**A comparison of minimum direct gap and effective hole mass in crystals that contain zinc**

The table below lists the minimum direct gap and effective hole mass of 8 crystals that contain zinc, calculated with r2SCAN+rVV10 in the unnamed plane-wave code.

```
crystal     structure  minimum direct gap (eV)  hole mass (mₑ)
ZnSeO4         I4_1/a                      3.2           2.478
ZnMoO4           C2/c                      3.2           1.432
MgZn4S5         I-4m2                      2.9           0.487
ScZnInO4          R3m                      2.3           1.901
ZnPbTe2        P6_3mc                      1.6           0.676
Zn2Cd2SeS3       P3m1                      1.3           0.455
ZnSiN2            R3m                      1.2           0.678
ZnInAsTe          R3m                      0.7           0.402
```

In the majority of cases, the crystals of larger minimum direct gap are also those of larger effective hole mass. MgZn4S5 and ZnSiN2 go against this tendency. MgZn4S5 has the larger minimum direct gap of the two (2.9 eV against 1.2 eV). Yet its effective hole mass is smaller: 0.487 mₑ against 0.678 mₑ.

Taking separately the 3 crystals that contain oxygen, one finds a mean effective hole mass of 1.937 mₑ for them and of 0.540 mₑ for the rest. ZnSeO4 shows the largest effective hole mass in the set, 2.478 mₑ, while the smallest effective hole mass, 0.402 mₑ, is found for ZnInAsTe.